# Calculated formation energy, density and lattice parameter a of crystals of space group F-43m that contain oxygen

The table below lists the formation energy, density and lattice parameter a of 14 crystals of space group F-43m that contain oxygen, calculated with SevenNet-0 in SevenNet. Mean atomic masses are included for reference. They follow from the formula and are not outputs of the calculations.

```
crystal     formation energy (eV/atom)  density (g/cm³)  mean atomic mass (u)   a (Å)
LaTiAlSnO6                       -2.78            6.112                    43  7.7507
BaSrMgTeO6                       -2.32            5.832                    47  8.1358
NaLaHfTiO6                       -3.13            6.266                    48  8.0067
CaTiSnPbO6                       -2.24            6.532                    51  8.0336
BaNaTiBiO6                       -2.09            6.144                    51  8.2170
NaLaHfNbO6                       -2.90            6.474                    53  8.1584
NaLaHfSnO6                       -2.65            6.745                    56  8.1762
BaSrZrHfO6                       -3.33            6.623                    59  8.3984
BaSrHfNbO6                       -3.07            6.896                    59  8.2938
BaSrDySbO6                       -2.71            6.641                    61  8.4592
KSrHfBiO6                        -2.27            6.925                    61  8.3647
BaSrHfSnO6                       -2.83            7.126                    62  8.3210
CaHfSnPbO6                       -2.36            7.664                    64  8.2182
HfNbSnPbO6                       -2.21            8.164                    69  8.2625
```

At the two ends of the range in lattice parameter a are LaTiAlSnO6, with 7.7507 Å, and BaSrDySbO6, with 8.4592 Å. In general, the lattice parameter a is larger where the mean atomic mass is higher, with some exceptions. Not every pair follows the trend, however. CaHfSnPbO6 has a higher mean atomic mass than BaSrZrHfO6, with 64 u compared with 59 u, but its lattice parameter a of 8.2182 Å is smaller than the 8.3984 Å of BaSrZrHfO6.